Results for crystals of space group P-6m2: degree of spin polarisation near the Fermi level and net spin moment per atom

I ran AM05 calculations in Quantum ESPRESSO 7.5 for 6 crystals of space group P-6m2, and the table gives the resulting degree of spin polarisation near the Fermi level and net spin moment per atom. I used structures that had been relaxed beforehand with PBEsol. I took the mean atomic mass directly from the formula, as it did not come out of the calculations.

\begin{tabular}{lrrr}
\hline
crystal & mean atomic mass (u) & degree of spin polarisation (\%) & net moment per atom (μB) \\
\hline
Fe2Pd & 73 & 14.1 & 1.6 \\
Co2Pd & 75 & 69.1 & 1.3 \\
V2TeSe & 77 & 36.1 & 1.0 \\
Mn4Te3Se & 85 & 26.1 & 1.8 \\
Ni2Pd & 75 & 80.4 & 0.6 \\
Fe4Te3Se & 86 & 26.7 & 0.9 \\
\hline
\end{tabular}

- In terms of net spin moment per atom, Mn4Te3Se was at the top with 1.8 μB and Ni2Pd at the bottom with 0.6 μB.
- Crystals with a higher degree of spin polarisation near the Fermi level mostly had a smaller net spin moment per atom.
- One exception was Co2Pd: its degree of spin polarisation near the Fermi level was higher than that of Fe4Te3Se (69.1 % against 26.7 %), yet its net spin moment per atom was larger (1.3 μB against 0.9 μB).